We consider 8 crystals of space group R3m. Their transverse speed of sound and volume per atom, given in the table, are results of PET-MAD-S 1.6 calculations carried out in UPET 0.3.1.

| crystal | transverse speed of sound (km/s) | volume per atom (Å³) |
|---|---|---|
| Bi7As | 1.21 | 35.118 |
| TiWGeC | 2.82 | 13.357 |
| GaTlAsP | 2.14 | 25.247 |
| Sc3AlInN5 | 5.10 | 10.935 |
| Sc2AlInN4 | 4.97 | 10.845 |
| Al3B2AsP4 | 4.68 | 17.386 |
| Ag3Pd3Sn2 | 1.41 | 17.299 |
| LiScNCl | 3.88 | 14.059 |

A higher transverse speed of sound is generally accompanied by a smaller volume per atom in this table. One exception is Al3B2AsP4. Its transverse speed of sound of 4.68 km/s exceeds the 2.82 km/s of TiWGeC, while its volume per atom, at 17.386 Å³, is larger than that of TiWGeC, at 13.357 Å³. Averaged over the 3 crystals that contain aluminium, the transverse speed of sound is 4.92 km/s. For the remaining crystals the mean is 2.29 km/s.